The table lists the mean nearest-neighbour distance, elastic constant C12 and transverse speed of sound of 17 crystals that contain cadmium. All values were calculated with PET-MAD-S 1.6 in UPET.

```
crystal	structure	mean nearest-neighbour distance (Å)	C12 (GPa)	transverse speed of sound (km/s)
In2CdO4	spinel	2.1873	127	2.501
ZrCdN2	P3m1	2.1853	105	2.638
CdAg2Au	P-3m1	2.9191	80	1.389
LaCd2Ru2B	P4/mmm	2.4638	71	2.508
MgCd4S5	I-4	2.4958	49	1.939
Zn4CdTe2S3	R3m	2.4092	42	2.266
MgCd3	Cu3Au type	3.1034	38	1.332
ZnCdHgSe3	P3m1	2.5602	37	1.675
Mg3CdTe4	P-43m	2.8018	32	1.647
MgCdHgTe3	P3m1	2.8180	30	1.299
ZnCd3Te3Se	R3m	2.6909	30	1.573
Ga4CdSb4Se	R3m	2.6186	30	2.165
Cd4HgSe5	I-4m2	2.6593	30	1.562
BaCd2P2	P-3m1	2.7858	29	2.394
ZnCdTe2	R3m	2.6952	28	1.801
CdTe	P3_121	2.8692	27	1.617
CdPb3S4	Pm-3m	2.9361	25	2.041
```

At the top of the range in transverse speed of sound stands ZrCdN2, with 2.638 km/s. At the bottom stands MgCdHgTe3, with 1.299 km/s. In most cases, a larger mean nearest-neighbour distance goes with a lower transverse speed of sound. Exceptions may occur. CdPb3S4 is an exception. Its mean nearest-neighbour distance is larger than that of Cd4HgSe5 (2.9361 Å against 2.6593 Å). Yet its transverse speed of sound, 2.041 km/s, is higher than that of Cd4HgSe5, 1.562 km/s. If only the 3 crystals that contain mercury are taken, the mean transverse speed of sound is 1.512 km/s. For the others, the mean is 1.986 km/s.